## Elastic constant C11, elastic constant C13 and longitudinal speed of sound of crystals of space group P3m1

Below you'll find 11 crystals of space group P3m1 with their elastic constant C11, elastic constant C13 and longitudinal speed of sound. These are calculated values. The method was PET-OMat-S, run in UPET.

```
crystal    C11 (GPa)  C13 (GPa)  longitudinal speed of sound (km/s)
HfMoCN        545.46      122.6                                6.87
Ti2TaSiC4     277.00      141.1                                6.81
WMoSi2C4      335.05      145.7                                6.71
ZrHfCN        442.81      104.4                                6.52
NbCrN2        244.41      160.9                                6.45
CaMg2AsP      106.57       25.5                                6.00
TiAl2W3C2     299.32      145.0                                5.53
Co10NiPd      297.42       77.2                                5.50
Ga5InAs6      105.59       27.5                                4.47
Mg4Te2SeS      59.04       27.8                                4.20
In3SbAsP       76.91       26.4                                3.76
```

For longitudinal speed of sound, HfMoCN is at the top with 6.87 km/s. In3SbAsP is at the bottom with 3.76 km/s. Crystals with a higher longitudinal speed of sound mostly have a higher elastic constant C11 as well. It is a tendency, not a strict rule. Compare Ti2TaSiC4 with ZrHfCN. Ti2TaSiC4 has the higher longitudinal speed of sound of the two, 6.81 km/s against 6.52 km/s. Its elastic constant C11 is still lower, 277.00 GPa against 442.81 GPa. NbCrN2 and TiAl2W3C2 also go against the tendency. With 6.45 km/s against 5.53 km/s, NbCrN2 has the higher longitudinal speed of sound. Its elastic constant C11 of 244.41 GPa is still lower than the 299.32 GPa of TiAl2W3C2. HfMoCN has a longitudinal speed of sound of 6.87 km/s and Ti2TaSiC4 one of 6.81 km/s, nearly the same. The elastic constant C11 is 545.46 GPa for HfMoCN but 277.00 GPa for Ti2TaSiC4. 5 crystals in the table contain carbon. Their mean longitudinal speed of sound is 6.49 km/s, against 5.06 km/s for the others.